For 10 point defects in crystals that contain hafnium we calculated the maximum shift of a host atom, density of states near the Fermi level and defect formation energy with LDA, using VASP 6.6.1, and collected the results in the table below.

```
crystal    crystal structure                                      defect  max. shift of a host atom (Å)  DOS within 0.4 eV of the Fermi level (states/eV per atom)  defect formation energy (eV)
Hf3Si3P8                Imm2   P vacancy (site 2 of 4), cell of 27 atoms                           1.25                                                        0.4                         1.390
HfTaCN                   R3m            H interstitial, cell of 29 atoms                           0.14                                                        0.3                         1.541
ZrHfTiN3                P3m1            B interstitial, cell of 25 atoms                           0.56                                                        0.3                         5.702
Hf3TiC4                 R-3m  Hf vacancy (site 2 of 2), cell of 31 atoms                           0.07                                                        0.3                        10.134
HfN                rock salt            N interstitial, cell of 33 atoms                           0.30                                                        0.3                         7.262
HfC                rock salt                Hf vacancy, cell of 31 atoms                           0.09                                                        0.2                         9.716
Hf2Al3Au                R-3m         Al-on-Hf antisite, cell of 24 atoms                           0.10                                                        0.5                         1.510
Hf3Cu4Ge2              P-62m                Hf vacancy, cell of 26 atoms                           0.35                                                        0.4                         3.064
Hf2Si                 I4/mcm                Si vacancy, cell of 23 atoms                           0.04                                                        0.5                         3.867
Hf2Cu                 I4/mmm            O interstitial, cell of 28 atoms                           0.32                                                        0.6                        -4.902
```

The Hf vacancy in Hf3TiC4 has the highest defect formation energy in the table, at 10.134 eV. The lowest defect formation energy belongs to the O interstitial in Hf2Cu, at -4.902 eV. The density of states near the Fermi level and the defect formation energy mostly move in opposite directions: a higher density of states near the Fermi level usually comes with a lower defect formation energy. The Si vacancy in Hf2Si and the P vacancy in Hf3Si3P8 are an example where the tendency fails: the density of states near the Fermi level of the Si vacancy in Hf2Si is higher (0.5 states/eV per atom against 0.4 states/eV per atom), and still its defect formation energy, 3.867 eV, is higher than the 1.390 eV found for the P vacancy in Hf3Si3P8.